**Crystals of four elements: c-axis lattice thermal conductivity at 300 K and effective electron mass**

Here you find 10 crystals of four elements with their c-axis lattice thermal conductivity at 300 K and effective electron mass, all calculated with PBEsol using Quantum ESPRESSO.

```
crystal	structure	c-axis lattice thermal conductivity at 300 K (W/(m K))	electron mass (mₑ)
CsAlC2O6	R-3	1.4	1.53
KAlC2O6	R-3	1.7	1.31
CaZnC2O6	R-3	3.4	1.01
CaLi2GeO4	I-42m	4.8	0.47
Al2BAsP2	I-4m2	14.6	0.31
MgAlInO4	R3m	16.5	0.30
ZnAlInO4	R3m	16.8	0.25
LiGeBO4	I-4	19.3	0.59
GaBPN	P3m1	98.8	0.24
AlBPN	P3m1	128.1	0.42
```

No crystal in the table has a c-axis lattice thermal conductivity at 300 K above that of AlBPN (128.1 W/(m K)) or below that of CsAlC2O6 (1.4 W/(m K)). A larger effective electron mass tends to come with a lower c-axis lattice thermal conductivity at 300 K here, although the pattern is not strict. Not every pair fits. The c-axis lattice thermal conductivity at 300 K of LiGeBO4 is higher than that of Al2BAsP2 (19.3 W/(m K) against 14.6 W/(m K)), although the effective electron mass of LiGeBO4 is larger (0.59 mₑ against 0.31 mₑ). I split the table into the 7 crystals that contain oxygen and the remaining ones. Their mean c-axis lattice thermal conductivities at 300 K are 9.1 W/(m K) and 80.5 W/(m K).